For 6 crystals of space group P3, the following table gives the band gaps as calculated with optB88-vdW in SIESTA 5.4.2. All calculations start from crystal structures relaxed with r2SCAN. We did not calculate the mean atomic mass. It is simply worked out from the chemical formula.

```
crystal         band gap (eV)  mean atomic mass (u)
WSi2GeO8                 0.00                 36.72
Sc3Al3Ga2B4N12           2.01                 23.61
Si2GeSnO8                3.64                 31.29
TiSi2GeO8                4.28                 25.39
ZrSi2GeO8                4.80                 29.00
HfSi2GeO8                4.80                 36.27
```

We looked for a connection between the band gap and the mean atomic mass in these data, but there is no clear one.